**Point defects in crystals that contain antimony with their computed defect formation energy and maximum gap near the Fermi level**

For 6 point defects in crystals that contain antimony, the table gives the defect formation energy and maximum gap near the Fermi level. These are calculated values, obtained with PBEsol in Quantum ESPRESSO 7.5.

```
crystal	crystal structure	defect	defect formation energy (eV)	max. gap near the Fermi level (eV)
GeBiSbTe4	–	Ge-on-Te antisite (next to 3 Bi and 3 Sb), sheet, cell of 28 atoms	1.5	0.4
Al3SbAs2	Imm2	Sb-on-As antisite, cell of 30 atoms	0.7	1.0
BiSbTe3	–	Te-on-Bi antisite, sheet, cell of 20 atoms	1.2	0.3
BiSbSe3	–	Se vacancy (next to 3 Bi and 3 Sb), sheet, cell of 34 atoms	1.8	0.4
TaSbO5	Amm2	Li interstitial, cell of 29 atoms	-2.5	1.3
Li3Sb	P6_3/mmc	Li vacancy (9-fold site), +2.4% biaxial strain in the (0001) plane, cell of 23 atoms	0.9	0.4
```

Looking down the table, you will see that a lower defect formation energy mostly comes with a larger maximum gap near the Fermi level, although not in every case. The trend does not hold for the Se vacancy in BiSbSe3 compared with the Te-on-Bi antisite in BiSbTe3. Although the Se vacancy in BiSbSe3 has the larger maximum gap near the Fermi level, 0.4 eV against 0.3 eV, its defect formation energy of 1.8 eV is higher than the 1.2 eV of the Te-on-Bi antisite in BiSbTe3. The maximum gap near the Fermi level spans a range from 0.3 eV for the Te-on-Bi antisite in BiSbTe3 up to 1.3 eV for the Li interstitial in TaSbO5, which mark the smallest and largest values in the set. Averaged over the 3 crystals that contain bismuth, the maximum gap near the Fermi level is 0.4 eV, compared with 0.9 eV for the rest. All defects here carry no charge. Their energies refer to atoms exchanged with the pure elements.